**Crystals that contain germanium: mean nearest-neighbour distance and minimum optical phonon frequency**

Below you find the mean nearest-neighbour distance and minimum optical phonon frequency of 9 crystals that contain germanium. None of these values were measured. They were calculated with SevenNet-l3i5+D3(BJ) in SevenNet 0.13.0.

\begin{tabular}{lrr}
\hline
crystal & mean nearest-neighbour distance (Å) & min. optical phonon at Γ (cm⁻¹) \\
\hline
Rb2PtGe2 (P-3m1) & 2.7314 & -60.9 \\
SiGeSn2O8 (I-4m2) & 1.7670 & 112.8 \\
Mg2GeSnO6 (Cc) & 1.8787 & 61.5 \\
CdGeAs2 (I-42d) & 2.5002 & 40.1 \\
TiZn2GeO6 (R3) & 1.9143 & 107.2 \\
Mg2GeSnO6 (R3) & 1.9636 & 198.6 \\
Na2GeO2 (P2\_12\_12\_1) & 2.0405 & 59.0 \\
CdAu2GeSe4 (I-42m) & 2.5074 & -37.2 \\
Zr6TiGeO16 (C2) & 1.9732 & 47.9 \\
\hline
\end{tabular}

There is a tendency in the table. Crystals with a higher minimum optical phonon frequency generally show a smaller mean nearest-neighbour distance. It holds for most crystals, but not necessarily for all. The trend has exceptions, and Mg2GeSnO6 (R3) and Mg2GeSnO6 (Cc) are one example. Mg2GeSnO6 (R3) has a higher minimum optical phonon frequency than Mg2GeSnO6 (Cc) (198.6 cm⁻¹ versus 61.5 cm⁻¹). Still, the mean nearest-neighbour distance of Mg2GeSnO6 (R3) is larger (1.9636 Å versus 1.8787 Å). Check the table for negative phonon frequencies first. A negative number marks an imaginary frequency. If the table has one, the structure is not stable as it stands.